**Crystals of space group I4/m and their minimum direct gaps**

The minimum direct gaps of 9 crystals of space group I4/m were calculated with PBE in CP2K, and the results are collected in the following table. The crystal structures used here had previously been relaxed with PBEsol. No calculation is needed for the mean atomic mass, which follows from the composition given by the formula.

| crystal | mean atomic mass (u) | minimum direct gap (eV) |
|---|---|---|
| Ca2ScPO6 | 25.2 | 4.17 |
| Sr2ZrSnO6 | 48.1 | 4.15 |
| Mg4ZnO5 | 24.3 | 3.90 |
| Ca2ScAsO6 | 29.6 | 3.16 |
| TiO2 | 26.6 | 2.26 |
| Ca2ScVO6 | 27.2 | 1.65 |
| Sr2GaSbO6 | 46.3 | 1.56 |
| SnO2 | 50.2 | 0.53 |
| Pb5TeS4 | 129.2 | 0.15 |

With 4.17 eV, Ca2ScPO6 has the largest minimum direct gap of all entries, whereas the minimum direct gap of Pb5TeS4, 0.15 eV, is the smallest. A larger minimum direct gap is, for most entries, accompanied by a lower mean atomic mass. The trend does not hold for Sr2ZrSnO6 and TiO2. Although the minimum direct gap of Sr2ZrSnO6, 4.15 eV, is larger than that of TiO2, 2.26 eV, the mean atomic mass of Sr2ZrSnO6 (48.1 u) is higher than that of TiO2 (26.6 u).